We calculated the density and mean nearest-neighbour distance for 7 crystals of three elements, using LDA in Quantum ESPRESSO, and collected the results in the table that follows. The mean atomic mass isn't a result of the calculations. It follows directly from the formula.

```
crystal	structure	density (g/cm³)	mean atomic mass (u)	mean nearest-neighbour distance (Å)
Sc2CO	P-6m2	3.7	29.48	2.1524
ZrHfBe10	P6/mmm	5.1	29.99	2.2032
Ca2BrN	R-3m	3.8	43.52	2.5549
AlBAs2	P-6m2	3.7	46.91	2.1703
Zn2TeS	P3m1	5.3	72.60	2.3730
KNbSe3	cubic perovskite	4.9	73.78	2.7094
HfGeTe	P4/nmm	10.4	126.24	2.8071
```

If you run down the column, HfGeTe has the largest mean nearest-neighbour distance at 2.8071 Å, and Sc2CO has the smallest at 2.1524 Å. Looking across the table, a higher mean atomic mass tends to come with a larger mean nearest-neighbour distance. The tendency does not hold for every pair. AlBAs2 has the higher mean atomic mass (46.91 u against 29.99 u for ZrHfBe10), yet its mean nearest-neighbour distance of 2.1703 Å is smaller than that of ZrHfBe10, at 2.2032 Å.

Keep in mind that LDA usually underestimates volumes slightly, so the densities it gives are slightly too high.